For 13 crystals of space group Pm-3m, the transverse speed of sound, density and electronic permittivity given in the table were obtained from PBEsol calculations performed with Quantum ESPRESSO.

<table>
<tr><th>crystal</th><th>transverse speed of sound (km/s)</th><th>density (g/cm³)</th><th>electronic relative permittivity</th></tr>
<tr><td>K4HF3</td><td>2.666</td><td>2.3</td><td>2.22</td></tr>
<tr><td>Na4H3F</td><td>3.554</td><td>1.8</td><td>2.80</td></tr>
<tr><td>K4I3Cl</td><td>1.514</td><td>3.0</td><td>2.81</td></tr>
<tr><td>NaLi3Cl4</td><td>3.090</td><td>2.1</td><td>2.90</td></tr>
<tr><td>Rb3LiI4</td><td>1.272</td><td>3.6</td><td>3.06</td></tr>
<tr><td>KLi3Br4</td><td>2.034</td><td>3.2</td><td>3.18</td></tr>
<tr><td>K3AgBr4</td><td>1.589</td><td>3.6</td><td>3.47</td></tr>
<tr><td>Ca3PF3</td><td>3.833</td><td>2.4</td><td>3.64</td></tr>
<tr><td>Na8SeS3</td><td>2.884</td><td>2.1</td><td>3.67</td></tr>
<tr><td>Li4IBr3</td><td>2.134</td><td>3.8</td><td>3.75</td></tr>
<tr><td>Li8SeS3</td><td>3.945</td><td>2.0</td><td>4.08</td></tr>
<tr><td>Li4H3I</td><td>3.020</td><td>2.1</td><td>4.18</td></tr>
<tr><td>Sr3PCl3</td><td>2.737</td><td>3.2</td><td>4.44</td></tr>
</table>

In general, a higher transverse speed of sound goes along with a lower density in this set. Not all pairs follow the trend. For Ca3PF3, the transverse speed of sound is higher than for Na8SeS3 (3.833 km/s against 2.884 km/s), while the density of Ca3PF3 (2.4 g/cm³) is higher than that of Na8SeS3 (2.1 g/cm³).

A further exception concerns Li4IBr3 and K4I3Cl: although Li4IBr3 has the higher transverse speed of sound (2.134 km/s against 1.514 km/s), its density of 3.8 g/cm³ is higher than the 3.0 g/cm³ found for K4I3Cl. Among the crystals in the table, Li8SeS3 has the highest transverse speed of sound (3.945 km/s), whereas Rb3LiI4 has the lowest (1.272 km/s).